## Calculated band gaps of crystals that contain hafnium

For 13 crystals that contain hafnium, the band gaps were calculated with HSE06@PBE, using GPAW, and are listed below. Structural relaxation was done in advance, with PBE. The mean atomic mass follows from the chemical formula and is not a result of the calculations.

\begin{tabular}{lrrr}
\hline
crystal & structure & band gap (eV) & mean atomic mass (u) \\
\hline
NaLaHf2O6 & Amm2 & 5.630 & 61.49 \\
ZrHfGeSnO8 & I-4 & 5.040 & 49.09 \\
HfSiGe2N4O2 & P1 & 4.264 & 43.99 \\
Hf3GeO8 & Cmmm & 4.128 & 61.34 \\
HfSnO4 & P-42\_1m & 4.073 & 60.20 \\
RbHf2AlO6 & P4/mmm & 3.975 & 56.54 \\
Ba2ZrHfSO5 & Imma & 3.923 & 65.64 \\
HfGe2SnO8 & I-4 & 3.778 & 47.54 \\
BaSrHfPbO6 & F-43m & 3.767 & 70.66 \\
Hf4TeS3O20 & Pm & 3.528 & 44.92 \\
Ba2ZrHfS3O3 & Cmmm & 2.416 & 68.86 \\
HfSi5C6 & P3m1 & 1.914 & 32.58 \\
CsHf2InO6 & P4/mmm & 1.279 & 70.07 \\
\hline
\end{tabular}

Within this table, knowing the mean atomic mass of a crystal does not indicate its band gap. For BaSrHfPbO6 and CsHf2InO6, the mean atomic mass nearly coincides (70.66 u, 70.07 u), while the band gap separates them (3.767 eV, 1.279 eV).